### Table of electron affinity, minimum direct gap and ionisation energy for films with (111) faces

This entry covers 10 films with (111) faces. Their electron affinity, minimum direct gap and ionisation energy come from PBE calculations run in CP2K.

| crystal | crystal structure | film | electron affinity (eV) | minimum direct gap (eV) | ionisation energy (eV) |
|---|---|---|---|---|---|
| BaF2(111) | fluorite | 10.8 Å | 1.113 | 6.131 | 7.2 |
| Ca2OsH6(111) | Fm-3m | 12.4 Å | 1.064 | 2.709 | 3.8 |
| Cu2O(111) | Pn-3m | 9.9 Å | 4.396 | 0.480 | 4.9 |
| CdF2(111) | fluorite | 9.5 Å | 5.271 | 3.356 | 8.3 |
| Cs2TeCl6(111) | Fm-3m | 12.5 Å | 3.589 | 2.824 | 6.3 |
| Cs2SnI6(111) | Fm-3m | 13.9 Å | 5.330 | 0.395 | 5.7 |
| Si(111) | diamond | 6.3 Å, H-capped | 3.300 | 1.973 | 4.9 |
| Cd3H2F4(111) | – | 10 Å, H at the surface | 3.317 | 2.435 | 5.6 |
| Cd3Cl2F4(111) | – | 10 Å, Cl at the surface | 5.419 | 2.853 | 8.3 |
| Ge(111) | diamond | 13.1 Å, H-capped | 3.719 | 0.210 | 3.9 |

Of all the crystals listed, BaF2(111) comes out with the largest minimum direct gap (6.131 eV), while Ge(111) has the smallest (0.210 eV). The minimum direct gap mostly rises along with the ionisation energy.

Cs2SnI6(111) does not fit this tendency. Its ionisation energy is higher than that of Ca2OsH6(111) (5.7 eV against 3.8 eV), yet its minimum direct gap is smaller (0.395 eV against 2.709 eV). Splitting the table helps here: 4 crystals contain fluorine, with a mean minimum direct gap of 3.694 eV, against 1.432 eV for the others.